For 11 films with (110) faces, the surface energy and electron affinity were calculated with PBEsol using GPAW, and the table gives the results.

```
crystal	crystal structure	film	surface energy (J/m²)	electron affinity (eV)
Cs2PtH6(110)	Fm-3m	9.4 Å	0.173	1.48
CsSrCl3(110)	Cmcm	16.5 Å	0.270	1.91
ZnCdTe2(110)	I-42d	11.1 Å	0.313	3.75
MgCdS2(110)	P4/mmm	8.0 Å	0.435	4.73
InP(110)	zinc blende	4.2 Å	0.576	3.70
Nb2O5(110)	C2/m	3.7 Å	0.602	4.10
SiS2(110)	I-42d	11.7 Å	0.696	4.34
MgSiP2(110)	I-42d	16.2 Å	0.882	4.34
ZnO(110)	zinc blende	11.3 Å	1.053	4.97
ScTaO4(110)	I4_1md	7.1 Å	1.173	4.28
BC2N(110)	P222_1	7.7 Å	3.285	4.69
```

In most pairs, the crystal with the larger electron affinity also has the higher surface energy. Compare MgCdS2(110) with ScTaO4(110): the electron affinity is 4.73 eV against 4.28 eV, while the surface energy is 0.435 J/m² against 1.173 J/m², so MgCdS2(110) has the lower surface energy despite the larger electron affinity.

ZnO(110) and BC2N(110) form a further exception. The electron affinity of ZnO(110), 4.97 eV, is larger than the 4.69 eV of BC2N(110), but its surface energy, 1.053 J/m², is lower than the 3.285 J/m² of BC2N(110). BC2N(110) has the highest surface energy, 3.285 J/m², while Cs2PtH6(110) has the lowest, 0.173 J/m². With almost equal electron affinities of 4.73 eV and 4.69 eV, the crystals MgCdS2(110) and BC2N(110) still differ in surface energy, at 0.435 J/m² and 3.285 J/m².